# Outward shift of the neighbours, defect formation energy and maximum shift of a host atom for a set of platinum vacancies

The outward shift of the neighbours, defect formation energy and maximum shift of a host atom given here for 10 platinum vacancies came from PBE calculations run in CP2K 2026.2.

| crystal | crystal structure | defect | mean outward shift of neighbours (Å) | defect formation energy (eV) | max. shift of a host atom (Å) |
|---|---|---|---|---|---|
| PdPtS4 | – | Pt vacancy, sheet, cell of 35 atoms | -0.352 | 4.57 | 1.1 |
| PtSe2 | – | Pt vacancy, sheet, cell of 35 atoms | -0.085 | 3.42 | 0.7 |
| ZrPtSi | Pnma | Pt vacancy, cell of 23 atoms | -0.087 | 3.10 | 0.1 |
| Pt2TeSe3 | – | Pt vacancy (next to 3 Se and 3 Te), sheet, cell of 23 atoms | 0.162 | 2.21 | 1.2 |
| K2PtC2 | P-3m1 | Pt vacancy, cell of 29 atoms | -0.001 | 2.15 | 0.1 |
| PtTe2 | CdI2 type | Pt vacancy, cell of 26 atoms | 0.037 | 1.89 | 0.1 |
| YPtBi | half-Heusler | Pt vacancy, cell of 23 atoms | -0.054 | 1.78 | 0.1 |
| PtS | P4_2/mmc | Pt vacancy, −1% biaxial strain in the (001) plane, cell of 31 atoms | -0.053 | 1.31 | 0.2 |
| SrPtAs | P6_3/mmc | Pt vacancy, cell of 23 atoms | 0.052 | 1.05 | 0.1 |
| BaPtSb | P-6m2 | Pt vacancy, cell of 23 atoms | 0.022 | 0.88 | 0.0 |

The largest maximum shift of a host atom in the table belonged to the Pt vacancy in Pt2TeSe3 (1.2 Å), the smallest to the Pt vacancy in BaPtSb (0.0 Å). Where the maximum shift of a host atom was larger, the defect formation energy was mostly higher too. Not every pair followed it. The Pt vacancy in PtS had a larger maximum shift of a host atom than the Pt vacancy in ZrPtSi (0.2 Å against 0.1 Å), but a defect formation energy of 1.31 eV, which was lower than the 3.10 eV of the Pt vacancy in ZrPtSi. The energies listed are for neutral defects, taking the pure elements as the source and sink of exchanged atoms.